# Density of states near the Fermi level and formation energy of crystals of space group Pmm2: calculated values

I calculated the density of states near the Fermi level and formation energy of 11 crystals of space group Pmm2 with LDA, using SIESTA 5.4.2, and the values are collected below. Only the mean atomic mass is not a calculated quantity here, since it follows from the formula.

```
crystal       mean atomic mass (u)  DOS within 0.2 eV of the Fermi level (states/eV per atom)  formation energy (eV/atom)
Ba2TiRuO6                    51.96                                                      0.384                     -3.0097
Li3ZnPt3Sn                   98.77                                                      0.397                     -0.4793
HfTa2NbSi4                   93.20                                                      0.436                     -0.3907
Ta3NbSi4                     93.51                                                      0.356                     -0.3620
GaBAsN                       42.37                                                      0.374                     -0.3125
TiTaW2Si4                    88.60                                                      0.399                     -0.2927
InBAsN                       53.64                                                      0.286                     -0.2826
In2Ni3Cu3Sb2                 83.99                                                      0.374                      0.0398
Ag3Sb                       111.34                                                      0.265                      0.1044
InCu3Au3Sn                  126.88                                                      0.311                      0.1781
SiSnC2                       42.70                                                      0.347                      0.7368
```

As a tendency, the crystals whose formation energy is higher have a lower density of states near the Fermi level. One exception is HfTa2NbSi4: its formation energy is higher than that of Ba2TiRuO6 (-0.3907 eV/atom against -3.0097 eV/atom), yet its density of states near the Fermi level is higher (0.436 states/eV per atom against 0.384 states/eV per atom).